Below are maximum shift of a host atom, defect formation energy, density of states near the Fermi level and outward shift of the neighbours of 13 point defects in crystals that contain hafnium, all computed with PBEsol in the unnamed plane-wave code.

\begin{tabular}{lrrrrrr}
\hline
crystal & crystal structure & defect & max. shift of a host atom (Å) & defect formation energy (eV) & DOS within 0.4 eV of the Fermi level (states/eV per atom) & mean outward shift of neighbours (Å) \\
\hline
Zr5HfN6 & P2/m & N vacancy (site 4 of 4), cell of 23 atoms & 0.054 & 3.4 & 0.33 & 0.053 \\
HfTa2Nb3N6 & Amm2 & Ta-on-Nb antisite (site 2 of 3), cell of 24 atoms & 0.015 & 0.1 & 0.27 & -0.013 \\
HfTiSi4 & F222 & Si vacancy (14-fold site), cell of 35 atoms & 0.276 & 2.6 & 0.41 & -0.028 \\
HfTa2Si6 & C222 & Ta vacancy, cell of 35 atoms & 0.146 & 4.2 & 0.29 & -0.059 \\
ZrHfTi2N4 & Pmmm & Hf-on-Zr antisite, cell of 32 atoms & 0.020 & 0.0 & 0.39 & -0.019 \\
HfNbAlC & P-3m1 & Hf-on-Nb antisite, cell of 32 atoms & 0.070 & -0.4 & 0.34 & 0.015 \\
Hf8C3N5 & C2/m & C-on-N antisite (site 3 of 3), cell of 32 atoms & 0.036 & 2.2 & 0.28 & 0.000 \\
Hf2Ti2NbN5 & Imm2 & Hf-on-Nb antisite, cell of 50 atoms & 0.052 & -1.4 & 0.40 & -0.009 \\
Hf2SiGeTe2 & P-4m2 & Ge-on-Si antisite, cell of 24 atoms & 0.030 & 0.1 & 0.17 & 0.023 \\
HfNbW2O8 & P2/m & O vacancy (next to 2 Nb and 1 W), cell of 23 atoms & 0.510 & 5.8 & 0.36 & -0.338 \\
ZrHfTiN3 & P3m1 & Ti vacancy, cell of 23 atoms & 0.094 & 3.6 & 0.30 & 0.091 \\
Zr2HfTiSi4 & Pm & Ti-on-Zr antisite (site 2 of 2), cell of 32 atoms & 0.069 & 0.4 & 0.34 & -0.049 \\
Mg3HfNi8 & R3m & Ni vacancy (site 1 of 4), cell of 35 atoms & 0.091 & 1.8 & 0.88 & -0.071 \\
\hline
\end{tabular}

Crystals with a higher defect formation energy mostly have a larger maximum shift of a host atom as well. The C-on-N antisite in Hf8C3N5 and the Hf-on-Nb antisite in HfNbAlC break the pattern. The defect formation energy of the C-on-N antisite in Hf8C3N5 is higher (2.2 eV against -0.4 eV), but its maximum shift of a host atom is smaller (0.036 Å against 0.070 Å). Of all entries, the O vacancy in HfNbW2O8 has the highest defect formation energy (5.8 eV) and the Hf-on-Nb antisite in Hf2Ti2NbN5 the lowest (-1.4 eV).

Each defect is neutral, and its energy refers to exchange of atoms with the pure elements.